### Screening results: density and elastic constant C12 for crystals that contain phosphorus

Using SevenNet 0.13.0 with SevenNet-0, we computed the density and elastic constant C12 for a set of 15 crystals that contain phosphorus, listed in the table that follows. Unlike the other columns, the mean atomic mass is taken straight from the formula.

| crystal | structure | density (g/cm³) | C12 (GPa) | mean atomic mass (u) |
|---|---|---|---|---|
| Gd2GaAu2P | P-6m2 | 10.4 | 134 | 135 |
| ZrIrP2 | P4/nmm | 8.9 | 147 | 86 |
| Co4SnP | P-6m2 | 8.7 | 393 | 64 |
| Hf2PC | R3m | 8.6 | 94 | 100 |
| Co4GeP | P-6m2 | 8.5 | 459 | 57 |
| TaNb2P3 | P-3m1 | 7.8 | 125 | 77 |
| ZrNiP2 | P4/nmm | 6.0 | 115 | 53 |
| In7As6P | R3m | 5.2 | 31 | 92 |
| In2SbP | P3m1 | 5.1 | 29 | 96 |
| CaIn2AsP | P6_3mc | 4.7 | 38 | 75 |
| Li3LaSbP | P3m1 | 4.2 | 31 | 52 |
| CdSiP2 | I-42d | 3.9 | 57 | 51 |
| Sr4P2O | I4/mmm | 3.8 | 28 | 61 |
| Y2BeP2S | P-6m2 | 3.1 | 36 | 47 |
| K3PBr6 | Fm-3m | 2.8 | 7 | 63 |

Sorting the table by elastic constant C12 shows that the density mostly increases along with it, in the sense that a higher elastic constant C12 tends to go with a higher density. Not every crystal fits, though. CdSiP2 has an elastic constant C12 of 57 GPa against 31 GPa for In7As6P, but its density, at 3.9 g/cm³, is lower than the 5.2 g/cm³ of In7As6P.

Co4GeP does not follow the tendency either. Its elastic constant C12 of 459 GPa is higher than the 134 GPa of Gd2GaAu2P, while its density of 8.5 g/cm³ is lower than that of Gd2GaAu2P, which is 10.4 g/cm³. Among these crystals, Co4GeP has the highest elastic constant C12, at 459 GPa, while K3PBr6 has the lowest elastic constant C12, at 7 GPa.